# Computed Drude plasma energy, product of resistivity and mean free path, volume per atom and formation energy for crystals of space group P6/mmm

We calculated the Drude plasma energy, product of resistivity and mean free path, volume per atom and formation energy of 6 crystals of space group P6/mmm with PBEsol, using GPAW, and list them in the following table.

\begin{tabular}{lrrrr}
\hline
crystal & Drude plasma energy (eV) & resistivity × mean free path (×10⁻¹⁶ Ω m²) & volume per atom (Å³) & formation energy (eV/atom) \\
\hline
TaB2 & 9.148 & 5.854 & 9.05 & -0.7108 \\
Na2Tl & 5.670 & 14.357 & 27.41 & -0.0738 \\
Li2Ag & 6.514 & 10.229 & 15.77 & -0.1498 \\
YSi2 & 6.861 & 7.763 & 18.62 & -0.6204 \\
ScB2 & 5.684 & 9.601 & 9.81 & -0.8970 \\
LaCu2 & 5.232 & 11.040 & 19.89 & -0.1788 \\
\hline
\end{tabular}

The product of resistivity and mean free path is usually larger where the volume per atom is larger. Compared with Li2Ag, YSi2 has a larger volume per atom (18.62 Å³ versus 15.77 Å³) and yet a smaller product of resistivity and mean free path (7.763 ×10⁻¹⁶ Ω m² versus 10.229 ×10⁻¹⁶ Ω m²). Values of volume per atom range from 9.05 Å³ for TaB2 to 27.41 Å³ for Na2Tl.